Listed below are the effective electron mass, effective hole mass and electron affinity of 8 sheets that contain sulfur. All values were calculated at the LDA level, with VASP 6.6.1 used throughout.

```
crystal           form  electron mass (mₑ)  hole mass (mₑ)  electron affinity (eV)
Bi2Te2S       3 layers               0.068           0.186                     4.9
PbS       single layer               0.150           0.160                     3.1
GeS       single layer               0.164           0.176                     3.5
PtS2          3 layers               0.356           0.648                     5.0
PtSnS4    single layer               0.488           0.440                     5.1
PtSnSeS3  single layer               0.560           0.429                     5.0
MoS2          3 layers               0.612           0.803                     4.5
MoS3      single layer               1.046           1.460                     5.7
```

Where the electron affinity is larger, the effective hole mass is mostly larger too. PtSnSeS3 goes against this: its electron affinity is larger than that of MoS2 (5.0 eV against 4.5 eV), yet its effective hole mass is smaller (0.429 mₑ against 0.803 mₑ). The extremes of the electron affinity are given by MoS3 with 5.7 eV at the upper end and by PbS with 3.1 eV at the lower end.